## A table of minimum direct gap and birefringence for crystals that contain magnesium

Below are the minimum direct gap and birefringence of 15 crystals that contain magnesium, obtained from r2SCAN+D3(BJ)-ATM calculations in the unnamed code.

| crystal | structure | minimum direct gap (eV) | birefringence, extraordinary less ordinary index |
|---|---|---|---|
| MgGeN2 | I-42d | 3.2 | 0.0802 |
| MgS | wurtzite | 4.2 | 0.0232 |
| MgTe | wurtzite | 3.2 | 0.0217 |
| MgS | P6_3mc | 4.2 | 0.0108 |
| MgS | rock salt | 4.8 | 0.0000 |
| Mg3ZnTe4 | P-43m | 2.5 | 0.0000 |
| CsMgF3 | cubic perovskite | 8.1 | 0.0000 |
| NaMgF3 | cubic perovskite | 7.6 | 0.0000 |
| KMgF3 | cubic perovskite | 8.7 | 0.0000 |
| MgZn3S4 | P3m1 | 2.9 | -0.0157 |
| MgZnO2 | R3m | 2.2 | -0.0307 |
| MgTiO3 | P4mm | 3.7 | -0.0515 |
| MgCl2 | R-3m | 6.5 | -0.0697 |
| MgGeO3 | R-3 | 5.1 | -0.0807 |
| MgCO3 | R-3c | 6.4 | -0.1767 |

Ranked by birefringence, the crystals show no orderly sequence in minimum direct gap.